The table lists the band gap, surface energy, mean nearest-neighbour distance and electron affinity of 9 films that contain oxygen, calculated with PBEsol in VASP 6.6.1.

```
crystal         crystal structure    film  band gap (eV)  surface energy (J/m²)  mean nearest-neighbour distance (Å)  electron affinity (eV)
BaSnO2(010)                P2_1/c  10.9 Å            1.9                   0.28                                2.203                    1.53
ZnSnO3(001)                  C2/m   5.9 Å            1.9                   0.73                                1.935                    5.69
Ca2SnO4(010)                 Pbam  14.5 Å            2.7                   1.31                                2.137                    2.41
Li2NbSbO6(010)               Amm2  10.0 Å            1.4                   0.15                                1.892                    6.21
Y2O3(0001)                  P-3m1  17.3 Å            4.2                   0.86                                2.260                    2.13
Zn2SO(010)                     Cm  15.6 Å            1.7                   0.52                                2.035                    4.38
Ba2TaBiO6(010)               C2/m   6.0 Å            2.9                   0.57                                2.107                    2.39
ZrO2(010)                    Pnma   8.0 Å            4.6                   0.61                                1.958                    2.67
InAgO2(11-20)                R-3m   9.9 Å            0.4                   0.94                                2.067                    4.68
```

The mean nearest-neighbour distance mostly falls as the electron affinity rises: a larger electron affinity tends to come with a smaller mean nearest-neighbour distance. Compare InAgO2(11-20) and ZrO2(010): the electron affinity is 4.68 eV against 2.67 eV, so larger for InAgO2(11-20), but the mean nearest-neighbour distance of InAgO2(11-20), 2.067 Å, is larger than the 1.958 Å of ZrO2(010).